### Volume per atom and density of crystals that contain niobium

For 8 crystals that contain niobium I computed the volume per atom and density using PBE as implemented in VASP. The values are collected below.

```
crystal             volume per atom (Å³)  density (g/cm³)
Rb2Nb (P6/mmm)                      39.7             3.68
Nb2PdSe5 (P31m)                     35.2             4.05
NaSc4HfNb3 (P-43m)                  27.8             4.39
NbSe2I (P3m1)                       32.4             4.84
ZrNbSe3 (P-6m2)                     25.3             5.53
NbGaI2 (P-3m1)                      28.4             6.08
Nb3ReTe (P4mm)                      21.7             9.05
Nb2W (P4_2/mnm)                     22.0             9.31
```

As a rule, a larger volume per atom goes with a lower density in this table. Compare NbSe2I with NaSc4HfNb3: the first has the larger volume per atom (32.4 Å³ against 27.8 Å³) and still the higher density (4.84 g/cm³ against 4.39 g/cm³). The higher density of NbSe2I compared with NaSc4HfNb3 is explained by its heavier atoms, 94.4 u on average against 73.3 u. That more than makes up for its larger volume per atom. The largest volume per atom here belongs to Rb2Nb, at 39.7 Å³. At the other end is Nb3ReTe, with 21.7 Å³.